# Minimum direct gaps for a set of crystals of space group C2/m that contain arsenic

We calculate the minimum direct gaps of 8 crystals of space group C2/m that contain arsenic. We use HSE06@PBE and run the calculations in GPAW. The table below shows the results. We take the structures as relaxed with PBE. We list the mean atomic mass for comparison. It comes from the formula, not from the calculations.

| crystal | mean atomic mass (u) | minimum direct gap (eV) |
|---|---|---|
| Mg2As2O7 | 28.2 | 4.928 |
| Sr4NbAsO8 | 46.2 | 2.059 |
| Li2As3 | 47.7 | 0.991 |
| Ga2AsP | 61.3 | 1.272 |
| Ca4AsPI2 | 65.0 | 2.512 |
| As2Te2S | 87.4 | 0.734 |
| Bi4AsBrO4 | 105.5 | 0.820 |
| As2Te3 | 106.5 | 0.915 |

As2Te2S shows the smallest minimum direct gap, 0.734 eV. Mg2As2O7 shows the largest, 4.928 eV. The table shows a trend. The mean atomic mass is usually lower in crystals whose minimum direct gap is larger.

Li2As3 has a minimum direct gap of 0.991 eV and a mean atomic mass of 47.7 u. Ca4AsPI2 has a larger minimum direct gap, 2.512 eV. Its mean atomic mass, 65.0 u, is nonetheless higher. This pair goes against the trend. The mean minimum direct gap is 2.602 eV for the 3 crystals that contain oxygen and 1.285 eV for all others.